r2SCAN calculations in the unnamed plane-wave code give the density and mean nearest-neighbour distance of the 9 crystals of four elements listed here.

| crystal | structure | density (g/cm³) | mean nearest-neighbour distance (Å) |
|---|---|---|---|
| Ni7PtSiGe7 | Cm | 8.76 | 2.3340 |
| Sr4RhSbO8 | C2/m | 5.85 | 2.1228 |
| Y2AgAuSb4 | P-4m2 | 8.25 | 2.9876 |
| Ca2TiPbO6 | P4/mmm | 5.46 | 2.1138 |
| SiGe2SnO8 | P-1 | 6.08 | 1.8390 |
| GaCu4Ag2Sn | Amm2 | 9.24 | 2.5993 |
| Hf2TaNbSi4 | Pmmm | 9.36 | 2.6288 |
| Al4GaIn7N12 | P3m1 | 5.92 | 1.9963 |
| SrMnSO6 | P312 | 4.27 | 1.7857 |

Of all entries, Hf2TaNbSi4 has the highest density (9.36 g/cm³) and SrMnSO6 the lowest (4.27 g/cm³). Crystals with a larger mean nearest-neighbour distance mostly have a higher density as well. Exceptions exist. For Sr4RhSbO8, the mean nearest-neighbour distance is 2.1228 Å and the density 5.85 g/cm³, for SiGe2SnO8 they are 1.8390 Å and 6.08 g/cm³, so the mean nearest-neighbour distance of Sr4RhSbO8 is larger while its density is lower. The tendency also fails for Y2AgAuSb4 and GaCu4Ag2Sn: with 2.9876 Å against 2.5993 Å, Y2AgAuSb4 has a larger mean nearest-neighbour distance, while its density of 8.25 g/cm³ is lower than GaCu4Ag2Sn's 9.24 g/cm³.